We calculate the maximum shift of a host atom and outward shift of the neighbours of 10 point defects in crystals that contain tungsten with EAM, using LAMMPS, and collect the values in the table below.

| crystal | crystal structure | defect | max. shift of a host atom (Å) | mean outward shift of neighbours (Å) |
|---|---|---|---|---|
| TiW | CsCl type | W vacancy, cell of 31 atoms | 0.15 | −0.15 |
| ZrW2 | cubic Laves | W vacancy, cell of 23 atoms | 0.14 | −0.12 |
| W6Mo | C2/m | W vacancy (next to 2 Mo and 6 W), cell of 27 atoms | 0.08 | −0.05 |
| WMo | Cmme | W vacancy, −1.6% biaxial strain in the (001) plane, cell of 35 atoms | 0.07 | −0.01 |
| W3Mo2 | I4/mmm | Mo-on-W antisite (next to 8 W), cell of 25 atoms | 0.01 | 0.00 |
| TiW7 | P2/m | W-on-Ti antisite, cell of 32 atoms | 0.04 | 0.00 |
| Ta2W | P4/mmm | W-on-Ta antisite (next to 8 Ta), cell of 24 atoms | 0.04 | 0.00 |
| TaW3 | Fm-3m | W-on-Ta antisite, cell of 32 atoms | 0.03 | 0.00 |
| Ta3W2 | Fmmm | Ta-on-W antisite, cell of 35 atoms | 0.04 | 0.01 |
| AgW3 | P2/m | Ag-on-W antisite (site 2 of 2), cell of 24 atoms | 0.06 | 0.02 |

The maximum shift of a host atom ranges from 0.01 Å for the Mo-on-W antisite in W3Mo2 to 0.15 Å for the W vacancy in TiW. Where the outward shift of the neighbours is larger, the maximum shift of a host atom is mostly smaller. The tendency does not hold for the Ag-on-W antisite in AgW3 and the Mo-on-W antisite in W3Mo2. With 0.02 Å against 0.00 Å, the Ag-on-W antisite in AgW3 has the larger outward shift of the neighbours, yet its maximum shift of a host atom is larger: 0.06 Å against 0.01 Å. Likewise, the Ta-on-W antisite in Ta3W2 has a larger outward shift of the neighbours than the W-on-Ta antisite in TaW3 (0.01 Å versus 0.00 Å) and still has a maximum shift of a host atom that is larger, with 0.04 Å against 0.03 Å.